**Germanium vacancies: maximum shift of a host atom and outward shift of the neighbours**

Below are maximum shift of a host atom and outward shift of the neighbours of 11 germanium vacancies, calculated with r2SCAN using VASP 6.6.1.

```
crystal   crystal structure                                                defect  max. shift of a host atom (Å)  mean outward shift of neighbours (Å)
GeAsSe                    –     Ge vacancy (site 1 of 2), sheet, cell of 23 atoms                            0.9                                −0.553
SiGe                   Ama2  Ge vacancy (next to 3 Ge and 1 Si), cell of 31 atoms                            0.4                                −0.265
Si2Ge                  Imm2                          Ge vacancy, cell of 29 atoms                            0.5                                −0.261
Si3Ge2                  R3m            Ge vacancy (site 3 of 4), cell of 29 atoms                            0.2                                −0.189
Pt4SiGe                Cmmm                          Ge vacancy, cell of 23 atoms                            0.1                                −0.081
Si13Ge3                 R3m            Ge vacancy (site 3 of 3), cell of 31 atoms                            0.4                                −0.080
Si2GeO6                  C2                          Ge vacancy, cell of 35 atoms                            0.4                                −0.028
Si7Ge                 I-42m                          Ge vacancy, cell of 31 atoms                            0.1                                −0.023
RuGeS                Pmn2_1                          Ge vacancy, cell of 23 atoms                            0.1                                 0.058
GeSnTeSe                R3m                          Ge vacancy, cell of 27 atoms                            0.1                                 0.059
SiGeO4              P-42_1m                          Ge vacancy, cell of 23 atoms                            0.1                                 0.093
```

A larger outward shift of the neighbours usually goes with a smaller maximum shift of a host atom. An exception: the Ge vacancy in Si13Ge3 has a larger outward shift of the neighbours than the Ge vacancy in Si3Ge2 (−0.080 Å, −0.189 Å), and still its maximum shift of a host atom is larger (0.4 Å, 0.2 Å). The Ge vacancy in SiGeO4 tops the table in outward shift of the neighbours with 0.093 Å, while the Ge vacancy in GeAsSe sits at the bottom with −0.553 Å.